# Calculated electron affinity, ionisation energy and minimum direct gap of sheets that contain bromine

Each of the 7 sheets that contain bromine below was calculated with PBE0@PBE in GPAW 26.7.0, and the table gives the resulting electron affinity, ionisation energy and minimum direct gap. Before these calculations, the structures had been relaxed with PBEsol.

```
crystal   electron affinity (eV)  ionisation energy (eV)  minimum direct gap (eV)
NbSeSBr2                   2.880                   5.936                      3.1
GaSBr                      4.208                   7.269                      3.2
CaHBr                      1.514                   7.745                      6.2
PbBr2                      3.568                   7.899                      4.8
CdBr2                      3.125                   8.402                      5.3
InBr3                      3.552                   8.519                      5.0
LiBrO4                     3.632                  10.058                      6.8
```

The largest minimum direct gap in the set belongs to LiBrO4 at 6.8 eV, the smallest to NbSeSBr2 at 3.1 eV. As a tendency, the crystals with the larger minimum direct gaps are also those with the higher ionisation energies, with some exceptions. Compare CaHBr and InBr3: the minimum direct gap is 6.2 eV for CaHBr and 5.0 eV for InBr3, while the ionisation energy is 7.745 eV and 8.519 eV. So here the larger minimum direct gap goes with the lower ionisation energy.